The table below lists the densities of states near the Fermi level of 8 crystals that contain sulfur, calculated with PBE in VASP. The crystal structures used here had been relaxed beforehand with r2SCAN. The mean atomic mass needs no calculation of this kind, since it is fixed by the formula of each crystal.

```
crystal    structure  mean atomic mass (u)  DOS within 0.2 eV of the Fermi level (states/eV per atom)
Hg2SnPbS4       Cmmm                 106.9                                                       0.25
Cd4TeSeS2       C2/m                  90.0                                                       0.17
Cd2SnPbS4       Cmmm                  84.9                                                       0.17
Cd3PbS4        Pm-3m                  84.1                                                       0.14
CsHgMoS4       F-43m                  79.7                                                       0.61
Cd3SnS4        Pm-3m                  73.0                                                       0.15
Cd3GeS4          R3m                  67.3                                                       0.10
ScNbCS           R3m                  45.5                                                       0.30
```

Within this table there is no discernible connection between the density of states near the Fermi level and the mean atomic mass. The highest density of states near the Fermi level in the set belongs to CsHgMoS4 (0.61 states/eV per atom), and the lowest belongs to Cd3GeS4 (0.10 states/eV per atom). Averaged over the 5 crystals that contain cadmium, the density of states near the Fermi level is 0.15 states/eV per atom, against 0.39 states/eV per atom for the rest.